# Calculated minimum direct gap and refractive index of crystals that contain lutetium

Using the unnamed code with r2SCAN, the minimum direct gap and refractive index were calculated for 13 crystals that contain lutetium, and the table below gives the values. Unlike the other columns, the mean atomic mass is not calculated but follows directly from the formula.

| crystal | structure | mean atomic mass (u) | minimum direct gap (eV) | long-wavelength refractive index |
|---|---|---|---|---|
| LuScF6 | P2/m | 41.74 | 5.43 | 1.6 |
| LuYSc2O6 | Imm2 | 44.98 | 4.02 | 2.1 |
| LuYF6 | P2/m | 47.23 | 7.61 | 1.5 |
| LuVO4 | I4_1/amd | 48.32 | 3.32 | 2.0 |
| LuNbO4 | C2/m | 55.31 | 4.04 | 2.0 |
| LuGaO3 | R-3c | 58.54 | 4.66 | 2.1 |
| Lu2MgHfO6 | R3 | 64.87 | 5.17 | 2.0 |
| LuTa2InO8 | P2 | 64.97 | 4.34 | 2.1 |
| LuTa3O9 | Pnma | 66.29 | 3.23 | 2.3 |
| Ba2LuSbO6 | Fm-3m | 66.74 | 4.40 | 2.0 |
| Lu2O3 | C2/m | 79.59 | 4.38 | 2.0 |
| Lu2O3 | R-3c | 79.59 | 4.60 | 2.0 |
| LaLuSe3 | Pnma | 110.16 | 2.21 | 2.7 |

- On the whole, a larger minimum direct gap goes with a lower refractive index in this table.
- Compared with LuVO4, LuGaO3 has the larger minimum direct gap (4.66 eV against 3.32 eV). Even so, its refractive index is higher: 2.1 against 2.0.
- LuYF6 has the largest minimum direct gap in the table, 7.61 eV, and LaLuSe3 the smallest minimum direct gap, 2.21 eV.

These calculations leave open whether each crystal can be made. Several may exist only on paper.